**Calculated values: minimum direct gaps of crystals of space group P2_13**

The following 10 crystals of space group P2_13 are shown with minimum direct gaps. The calculations used r2SCAN and were run in VASP. The crystal structures used here were relaxed beforehand with PBEsol. The mean atomic mass was not calculated with the other values. It is taken from the formula.

\begin{tabular}{lrr}
\hline
crystal & mean atomic mass (u) & minimum direct gap (eV) \\
\hline
NaClO3 & 21.29 & 6.2 \\
NaBrO3 & 30.18 & 4.9 \\
NaIO3 & 39.58 & 4.2 \\
ZrSO & 46.43 & 3.5 \\
SnSO & 55.59 & 0.8 \\
RuSi & 64.58 & 0.4 \\
CoSbS & 70.92 & 0.9 \\
HfSO & 75.52 & 4.0 \\
RuGe & 86.85 & 0.3 \\
OsSi & 109.16 & 0.7 \\
\hline
\end{tabular}

A larger minimum direct gap goes with a lower mean atomic mass in most cases here. This does not hold for HfSO and SnSO. HfSO has the larger minimum direct gap of the two, 4.0 eV against 0.8 eV. Its mean atomic mass of 75.52 u is higher than the 55.59 u of SnSO. Crystals that contain sodium, 3 of them, have a mean minimum direct gap of 5.1 eV. The remaining ones have a mean of 1.5 eV.